We start with a table of 17 films that contain barium. Its columns show the mean nearest-neighbour distance and surface energy, each calculated with MACE 0.3.16 at the MACE-MPA-0 level.

| crystal | crystal structure | film | mean nearest-neighbour distance (Å) | surface energy (J/m²) |
|---|---|---|---|---|
| BaHfO2(11-20) | R3m | 5.6 Å | 2.101 | 0.06 |
| BaAg2SnS4(001) | I222 | 4.2 Å | 2.518 | 0.27 |
| Ba2Sn(010) | Pnma | 11.1 Å | 3.484 | 0.39 |
| BaSi2(10-11) | P6/mmm | 8.7 Å | 2.715 | 0.41 |
| BaNa2S2(11-20) | P-3m1 | 9.1 Å | 2.844 | 0.50 |
| Ba2BiSb2(001) | Immm | 10.0 Å | 3.361 | 0.52 |
| Ba2CuO3(100) | Immm | 3.8 Å | 2.152 | 0.56 |
| BaNaP(10-10) | P-62m | 20.4 Å | 3.061 | 0.57 |
| Ba2SrSi6(010) | C2/m | 4.0 Å | 2.623 | 0.60 |
| BaCdPF(100) | P4/nmm | 13.1 Å | 2.619 | 0.61 |
| BaO(110) | rock salt | 11.7 Å | 2.546 | 0.64 |
| Ba3Al2Si2(100) | Immm | 10.6 Å | 2.910 | 0.65 |
| BaPbO3(100) | I4/mcm | 9.0 Å | 2.255 | 0.67 |
| Ba2SiGe(010) | Amm2 | 7.5 Å | 2.980 | 0.67 |
| BaNi2P2(101) | I4/mmm | 3.8 Å | 2.417 | 0.79 |
| BaSrZrHfO6(100) | I-4 | 11.7 Å | 2.158 | 1.07 |
| BaRu2P2(101) | I4/mmm | 7.6 Å | 2.510 | 1.28 |

The surface energy ranges from 0.06 J/m² for BaHfO2(11-20) up to 1.28 J/m² for BaRu2P2(101). Sorting the table by mean nearest-neighbour distance does not put the surface energy into any recognisable order. If we pick out the 4 crystals that contain phosphorus, their average surface energy is 0.81 J/m². For the others, it is 0.54 J/m². The mean nearest-neighbour distance of Ba2CuO3(100) is 2.152 Å, very close to the 2.158 Å of BaSrZrHfO6(100). Their surface energy, on the other hand, is quite different, at 0.56 J/m² and 1.07 J/m².